Let us work through a set of 18 point defects in crystals that contain antimony. Their defect formation energy, maximum gap near the Fermi level and outward shift of the neighbours were calculated with the unnamed plane-wave code at the r2SCAN level and are listed below.

```
crystal,crystal structure,defect,defect formation energy (eV),max. gap near the Fermi level (eV),mean outward shift of neighbours (Å)
TiCoSb,half-Heusler,"Ti vacancy, cell of 23 atoms",3.7,0.35,0.0
K2NbSbO6,Pmm2,"O vacancy (site 5 of 5), cell of 39 atoms",3.7,0.29,0.0
InSbSe3,–,"Se vacancy (next to 3 Sb), sheet, cell of 34 atoms",1.6,0.73,-0.2
NiSbO3,R3,"Sb-on-Ni antisite (site 1 of 2), cell of 40 atoms",2.9,1.44,0.2
Al6SbAs5,P3m1,"As-on-Al antisite (site 4 of 6), cell of 48 atoms",2.6,0.23,0.1
Na4Mg4Sb3P,Cm,"Na vacancy (site 4 of 4), cell of 47 atoms",1.9,1.03,-0.1
SrSb2O6,P-31m,"O vacancy, cell of 26 atoms",4.0,2.09,-0.1
Bi5SbTe9,–,"Te vacancy (site 5 of 9), sheet, cell of 29 atoms",1.6,0.81,-0.1
Al2Ga3InSb6,Cm,"In-on-Sb antisite (site 3 of 4), cell of 36 atoms",1.8,0.27,0.0
Al2InSb3,Cm,"Al-on-In antisite (site 2 of 2), cell of 24 atoms",0.0,1.26,-0.1
Bi2Sb4Te9,–,"Sb-on-Te antisite (site 3 of 9), sheet, cell of 30 atoms",1.2,0.76,-0.1
Al4SbAs2P,P-42m,"As-on-P antisite, cell of 64 atoms",0.1,0.99,0.1
Bi2Sb2Te5Se,Cm,"Bi vacancy (next to 2 Se and 4 Te), cell of 29 atoms",2.0,0.72,0.2
ZnGeSb2,I-42d,"Zn vacancy, cell of 31 atoms",1.5,0.23,-0.3
Tl3SbS3,R3m,"Sb vacancy, cell of 27 atoms",3.6,0.44,1.1
KBi2SbO6,R3,"K vacancy, cell of 39 atoms",3.4,2.46,0.0
ScSbTe2Se,–,"Te-on-Se antisite, sheet, cell of 35 atoms",0.2,1.24,0.0
Al2SbAs,P3m1,"As-on-Sb antisite (site 3 of 3), cell of 48 atoms",-0.8,0.93,-0.1
```

Among the crystals, 4 contain oxygen. Their maximum gap near the Fermi level averages 1.57 eV, and that of the other crystals averages 0.71 eV. If we sort the crystals by maximum gap near the Fermi level, the defect formation energy values come out in no recognisable order.